### The formation energies of crystals that contain niobium, as calculated

The table below gives the formation energies of 12 crystals that contain niobium, as calculated with PBEsol in VASP 6.6.1. No calculation was needed for the mean atomic mass, since it follows from the formula.

| crystal | mean atomic mass (u) | formation energy (eV/atom) |
|---|---|---|
| NbAg (Cmmm) | 100.4 | 0.22 |
| ZrNb2C (P6_3/mmc) | 72.3 | −0.33 |
| Ta2Nb4Se15 (Cm) | 91.3 | −0.48 |
| Nb6C2N (P312) | 66.2 | −0.76 |
| Ba2TiNbTe6 (P-3m1) | 118.1 | −0.97 |
| Nb3AsP2 (Cm) | 69.3 | −0.98 |
| Zr4Nb2C3N3 (P3m1) | 52.4 | −1.32 |
| Li2NbAuO4 (P-6m2) | 46.0 | −1.57 |
| TiNbN2 (C2) | 42.2 | −1.60 |
| TaNbAs2O10 (Pm) | 41.7 | −1.89 |
| NbVO5 (C2/m) | 32.0 | −2.51 |
| BaSr2Nb2O8 (R3m) | 48.2 | −2.97 |

The formation energy and the mean atomic mass broadly rise together: the crystals with a higher formation energy mostly have a higher mean atomic mass. This does not hold for ZrNb2C and Ba2TiNbTe6. The formation energy of ZrNb2C is higher (−0.33 eV/atom against −0.97 eV/atom), but its mean atomic mass is lower, at 72.3 u against 118.1 u. Averaged over the 4 crystals that contain oxygen, the formation energy comes to −2.23 eV/atom. The other crystals give a mean of −0.78 eV/atom.